The mean nearest-neighbour distance and energy above the bulk below are computed values. We got them with SevenNet-0+D3(BJ) in SevenNet 0.13.0, for 11 single layers.

| crystal | mean nearest-neighbour distance (Å) | energy above the bulk (J/m²) |
|---|---|---|
| V2O5 | 1.72 | 0.424 |
| PtO2 | 2.05 | 0.414 |
| Si3Ge3As2P4 | 2.32 | 0.398 |
| CdPSe3 | 2.33 | 0.323 |
| IrBr3 | 2.51 | 0.286 |
| ZnSnSe2 | 2.56 | 0.337 |
| ZrSnS4 | 2.57 | 0.345 |
| SnS2 | 2.58 | 0.279 |
| BiSbS3 | 2.66 | 0.369 |
| BiSbSe3 | 2.86 | 0.405 |
| BiSbTe3 | 3.04 | 0.427 |

What about the mean nearest-neighbour distance and the energy above the bulk? In this table I don't see a clear link between them.